**Computed formation energy and elastic constant C44 for crystals of space group I4/mmm**

Below are 15 crystals of space group I4/mmm with their formation energy and elastic constant C44. We computed them with PBEsol, using VASP 6.6.1.

```
crystal   formation energy (eV/atom)  C44 (GPa)
Cs2HgF4                       -2.219          8
Y2Sc3N5                       -1.934        141
Ti4CN2                        -1.458        136
K2Na2I2O                      -1.345          4
HfPd2                         -0.819         70
BaBe2P2                       -0.764         50
ZrTa2C3                       -0.761        178
Al2InN3                       -0.675        188
TaNi2Si2                      -0.577         91
Mg2ZnN2                       -0.566         31
Ti2RuMo2                      -0.427         92
SrCu2Si2                      -0.400         68
RbN2                          -0.208          5
V2Al                          -0.184        123
Ru2Ge3                        -0.096         72
```

Across the table, the elastic constant C44 ranges from 4 GPa for K2Na2I2O to 188 GPa for Al2InN3. Knowing the elastic constant C44 of a crystal here does not tell much about its formation energy.